To get a feel for how such data can be read, we start from a table of 14 crystals of space group P2. Their band gap and mean nearest-neighbour distance were calculated with PBE in VASP 6.6.1.

```
crystal     band gap (eV)  mean nearest-neighbour distance (Å)
Zr3WSi5Ge3            0.0                                 2.65
Hf3WSi5Ge3            0.0                                 2.64
TiSiGe                0.0                                 2.59
Ti3WSi5Ge3            0.0                                 2.57
HfVMoSi6              0.0                                 2.53
HfSn3O8               2.0                                 2.06
ZrHf2NbO8             0.0                                 2.06
Hf2TiSnO8             3.0                                 2.02
LuYTa2O8              4.1                                 1.99
MgCdWMoO8             2.6                                 1.90
MgZnW2O8              3.1                                 1.89
MgZnMo2O8             2.4                                 1.87
ZrHfSi2O8             3.7                                 1.82
Ag2Si2O5              1.1                                 1.79
```

Reading down the column, we find that the mean nearest-neighbour distance is largest for Zr3WSi5Ge3, at 2.65 Å, and smallest for Ag2Si2O5, at 1.79 Å. There is a clear inverse trend between the mean nearest-neighbour distance and the band gap. On the whole, the crystals with a larger mean nearest-neighbour distance show a smaller band gap. An exception can be found in LuYTa2O8 and Ag2Si2O5. With 1.99 Å, LuYTa2O8 has a larger mean nearest-neighbour distance than Ag2Si2O5 with 1.79 Å, yet its band gap (4.1 eV) is larger than the band gap of Ag2Si2O5 (1.1 eV). When only one element changes, moving down a group of the periodic table, we might expect a steady trend. In the series Ti3WSi5Ge3 2.57 Å, Zr3WSi5Ge3 2.65 Å, Hf3WSi5Ge3 2.64 Å, however, the mean nearest-neighbour distance neither rises nor falls all the way.